## Calculated values of refractive index and volume per atom for crystals that contain chlorine

The table collects the calculated refractive index and volume per atom of 6 crystals that contain chlorine, obtained with PBE as implemented in VASP.

```
crystal            long-wavelength refractive index  volume per atom (Å³)
LuBe2N2Cl (P-6m2)                              2.48                  11.5
CsCl (CsCl type)                               1.66                  37.2
CsRbPtCl6 (F-43m)                              1.73                  31.3
LaCl3 (P6_3/m)                                 1.93                  27.3
K3TlCl4 (Pm-3m)                                1.67                  33.1
AgCl (CsCl type)                               2.40                  20.1
```

Values of the refractive index range from 1.66 for CsCl to 2.48 for LuBe2N2Cl. The order of the crystals by volume per atom is the exact inverse of their order by refractive index.